For 7 crystals that contain sulfur, the transverse speed of sound, volume per atom and longitudinal speed of sound listed here come from calculations with AM05, carried out in VASP. The mean atomic mass listed in the table is not a result of the calculations. It follows directly from the chemical formula.

```
crystal      structure  mean atomic mass (u)  transverse speed of sound (km/s)  volume per atom (Å³)  longitudinal speed of sound (km/s)
Cd2PbSe2S        P-3m1                   104                               1.9                 23.46                                 3.7
PbS          rock salt                   120                               2.1                 25.96                                 3.7
LaS          rock salt                    85                               2.7                 24.48                                 5.0
ZnS           wurtzite                    49                               2.9                 19.41                                 5.4
ZnS        zinc blende                    49                               2.9                 19.40                                 5.4
WS3          ReO3 type                    70                               3.1                 24.94                                 5.9
Be4SO3           P-43m                    15                               6.3                  8.60                                10.6
```

There is a general trend linking the two properties. Crystals whose longitudinal speed of sound is higher mostly have a transverse speed of sound that is higher too.